For 7 crystals that contain aluminium I calculated the lattice thermal conductivity at 300 K and mean nearest-neighbour distance with PET-MAD-S 1.6, using UPET 0.3.1. The results are in the table. I took the mean atomic mass directly from the formula, as it did not come out of the calculations.

```
crystal    structure  mean atomic mass (u)  lattice thermal conductivity at 300 K (W/(m K))  mean nearest-neighbour distance (Å)
ScAl2InN4       R-3m                  33.7                                             11.7                               2.1214
GaAl3N4         R-3m                  25.8                                             16.4                               2.0322
AlSb        P4_2/mnm                  74.4                                             18.5                               2.6595
Al4SbAs3        Amm2                  56.8                                             42.6                               2.4909
Al3AsP2         Imm2                  36.3                                             53.0                               2.3850
AlIn3N4         P3m1                  53.4                                             54.9                               2.0503
GaAl3N4          R3m                  25.8                                            129.1                               1.8965
```

Crystals with a higher mean atomic mass mostly had a larger mean nearest-neighbour distance as well. This did not hold for AlIn3N4 compared with ScAl2InN4. With a higher mean atomic mass of 53.4 u against 33.7 u, AlIn3N4 still had a smaller mean nearest-neighbour distance, 2.0503 Å against 2.1214 Å. The mean nearest-neighbour distance ranged from 1.8965 Å for GaAl3N4 (R3m) up to 2.6595 Å for AlSb.